The table below lists the maximum zone-centre phonon frequency without LO shift and Drude plasma energy of 11 crystals of two elements, all calculated with PBEsol in Quantum ESPRESSO 7.5.

| crystal | structure | max. phonon at Γ, no LO shift (cm⁻¹) | Drude plasma energy (eV) |
|---|---|---|---|
| TiAl3 | I4/mmm | 351.4 | 4.3 |
| TiCu | P4/nmm | 312.4 | 4.4 |
| NiMo | P4/mmm | 248.5 | 7.0 |
| LaS | rock salt | 268.2 | 6.0 |
| TiRu | CsCl type | 229.4 | 5.0 |
| ScPt3 | Cu3Au type | 235.1 | 4.9 |
| ScCd | CsCl type | 178.4 | 4.2 |
| PdTe | NiAs type | 186.3 | 6.0 |
| PdTe2 | CdI2 type | 187.2 | 5.9 |
| CuAu | P4/mmm | 207.4 | 8.3 |
| TiW2 | I4/mmm | 268.3 | 6.4 |

Of the crystals in the table, TiAl3 has the highest maximum zone-centre phonon frequency without LO shift, 351.4 cm⁻¹, and ScCd has the lowest, 178.4 cm⁻¹. The Drude plasma energy does not follow the maximum zone-centre phonon frequency without LO shift in any recognisable way in this set. The 4 crystals that contain titanium have a mean maximum zone-centre phonon frequency without LO shift of 290.4 cm⁻¹, the others one of 215.9 cm⁻¹.